The table lists the volume per atom and lattice parameter c of 16 crystals of space group P4_122, calculated with PBE+U in VASP.

```
crystal   volume per atom (Å³)  c (Å)
ZnFeCoO4                 10.38  8.336
MnZn2O4                  10.85  8.378
VZnCoO4                  10.94  8.501
Li2FeF4                  11.08  8.582
ZnCoIrO4                 11.46  8.592
LiTaFeO4                 11.74  8.278
MgHfNiO4                 11.80  8.700
NaCoIrO4                 11.84  8.599
VZnAgO4                  11.97  8.423
MnZnCdO4                 12.04  8.627
NbNiCuO4                 12.77  9.306
NaLiMnF4                 12.96  8.952
NaMnWO4                  13.12  8.802
LiNiAgF4                 13.20  8.989
MnCu2F4                  15.11  8.846
FeAg2F4                  15.69  8.574
```

The largest lattice parameter c belongs to NbNiCuO4, the smallest to LiTaFeO4. Where the volume per atom is larger, the lattice parameter c is mostly larger as well. One exception: FeAg2F4 has a larger volume per atom than MgHfNiO4 (15.69 Å³ against 11.80 Å³), while its lattice parameter c is smaller (8.574 Å against 8.700 Å). Likewise, VZnAgO4 has a larger volume per atom than ZnCoIrO4 (11.97 Å³ against 11.46 Å³), while its lattice parameter c is smaller: 8.423 Å against 8.592 Å.